### Films with (110) faces, calculated work function, maximum atomic spin moment and mean nearest-neighbour distance

The table below lists work function, maximum atomic spin moment and mean nearest-neighbour distance for 8 films with (110) faces, calculated with PBEsol in GPAW.

```
crystal        crystal structure                    film  work function (eV)  max. spin moment of an atom (μB)  mean nearest-neighbour distance (Å)
LiTiFePt(110)              F-43m                   6.2 Å                3.93                             2.321                               2.5008
Mn2CdSi(110)              P4/mmm                   7.7 Å                4.50                             2.698                               2.4904
NiAu2(110)                     –  9 Å, Ni at the surface                4.78                             0.579                               2.5211
BeCoNiGe(110)              F-43m                   5.8 Å                5.02                             0.000                               2.2980
TiFe2Sn(110)             Heusler                   8.4 Å                4.41                             1.431                               2.4922
HfCo(110)              CsCl type                  11.0 Å                4.03                             0.000                               2.6128
Mg3Ni2O5(110)                  –  7 Å, Ni at the surface                5.59                             1.482                               2.0202
Mn3Ge(110)                 Fm-3m                   8.0 Å                4.68                             2.086                               2.4215
```

No clear link between work function and maximum atomic spin moment appears in these data. Averaged over the 3 crystals that contain nickel, maximum atomic spin moment is 0.687 μB. Over the other crystals it is 1.707 μB.